## Results for crystals that contain lithium: band gap, volume per atom, density and effective electron mass

Below are the band gap, volume per atom, density and effective electron mass of 9 crystals that contain lithium. All values come from vdW-DF calculations run in SIESTA 5.4.2.

```
crystal     structure  band gap (eV)  volume per atom (Å³)  density (g/cm³)  electron mass (mₑ)
Li4GeS4          Cmcm           1.84                  20.1            2.099                0.72
Li2TaNbO6         R-3           2.63                  11.2            5.712                0.64
NaLi2Ag2F5       Imm2           1.19                  13.6            4.257                0.56
Li8Ge2SO7          Pm           2.59                  11.6            2.748                0.56
NaLiI6O16         P-4           2.31                  16.5            4.390                1.10
Li4GeS3O       Cmc2_1           1.61                  17.5            2.239                1.00
Li3Ag2F5         Immm           1.55                  12.8            4.318                0.57
LiTaO3            R3c           3.76                  11.1            7.045                1.24
Na2LiAg2F5       Imm2           1.15                  14.2            4.239                0.54
```

There is an inverse tendency: where the density is higher, the volume per atom is usually smaller. The tendency does not hold for NaLiI6O16 and Li8Ge2SO7. Although NaLiI6O16 has a higher density (4.390 g/cm³ against 2.748 g/cm³), its volume per atom is larger (16.5 Å³ against 11.6 Å³). NaLiI6O16 has the larger volume per atom of the two and is still denser than Li8Ge2SO7. Its atoms are heavier on average (44 u against 19 u), and this accounts for the difference.